Tblite 0.8.0 calculations at the GFN1-xTB level provide the Debye temperature and Poisson's ratio listed here for 9 crystals that contain phosphorus.

```
crystal,elastic Debye temperature (K),Poisson's ratio
Al4GaP5 (I-4),447.4,0.262
Al2AsP (Pmmn),408.0,0.308
Al2InP3 (Imm2),373.1,0.300
Ga7As2P5 (R3m),341.8,0.273
Al3Ga5As4P4 (Cm),335.5,0.267
Ga4InAs2P3 (P1),316.2,0.285
Ga2InAsP2 (Cc),307.9,0.295
AlGa3In2As3P3 (Cm),294.5,0.303
Al2Ga3InAs5P (Cm),277.1,0.299
```

Debye temperature shows no clear dependence on Poisson's ratio here. Of all entries, Al2AsP has the highest Poisson's ratio, at 0.308, and Al4GaP5 the lowest, at 0.262. A mean Poisson's ratio of 0.296 is found for the 5 crystals that contain indium, against 0.278 for the others. With almost equal Poisson's ratio (0.300 for Al2InP3, 0.299 for Al2Ga3InAs5P), the two still differ clearly in Debye temperature: 373.1 K and 277.1 K. Whether every crystal listed here can actually be made is not settled by these calculations. Some are known only on paper.